## Results for crystals that contain zinc: band gap and elastic constant C33

In the table that follows, 14 crystals that contain zinc are listed together with their band gap and elastic constant C33. These values were not measured but calculated, with LDA in CP2K 2026.2. The column with the mean atomic mass did not come from the calculations but from the formulas.

| crystal | structure | mean atomic mass (u) | band gap (eV) | C33 (GPa) |
|---|---|---|---|---|
| ZnSe | wurtzite | 72 | 1.25 | 135.7 |
| ZnO | wurtzite | 41 | 0.73 | 232.9 |
| ZnSnO2 | I4mm | 54 | 1.26 | 169.5 |
| Zn2GeTe3 | P3m1 | 98 | 0.60 | 71.7 |
| HgZnTe2 | P3m1 | 130 | 0.00 | 94.4 |
| ZnI2 | P4_2/nmc | 106 | 2.22 | 19.6 |
| ZnCdTe2 | P3m1 | 108 | 0.77 | 94.0 |
| ZnGeN2 | P-6m2 | 42 | 0.00 | 105.8 |
| Zn2SeS | P-4m2 | 60 | 1.52 | 106.8 |
| ZnCd2Te3 | P3m1 | 112 | 0.71 | 83.4 |
| ZnS | wurtzite | 49 | 2.12 | 164.9 |
| ZnTe | wurtzite | 96 | 1.41 | 109.1 |
| ZnCd2Se3 | P3m1 | 88 | 0.46 | 103.2 |
| Zn2CdS3 | P3m1 | 57 | 1.32 | 141.9 |

Crystals with a higher elastic constant C33 tended to have a lower mean atomic mass. An exception was found in ZnSe and ZnGeN2. Although the elastic constant C33 was higher for ZnSe (135.7 GPa) than for ZnGeN2 (105.8 GPa), the mean atomic mass of ZnSe was higher: 72 u against 42 u. A further exception was HgZnTe2. Its elastic constant C33 (94.4 GPa) was higher than that of Zn2GeTe3 (71.7 GPa), yet its mean atomic mass (130 u) was higher than the 98 u found for Zn2GeTe3. The series ZnO 232.9 GPa, ZnS 164.9 GPa, ZnSe 135.7 GPa, ZnTe 109.1 GPa showed a steady fall of the elastic constant C33 as one element was replaced by the next one down its group. The elastic constant C33 ranged from 19.6 GPa for ZnI2 to 232.9 GPa for ZnO.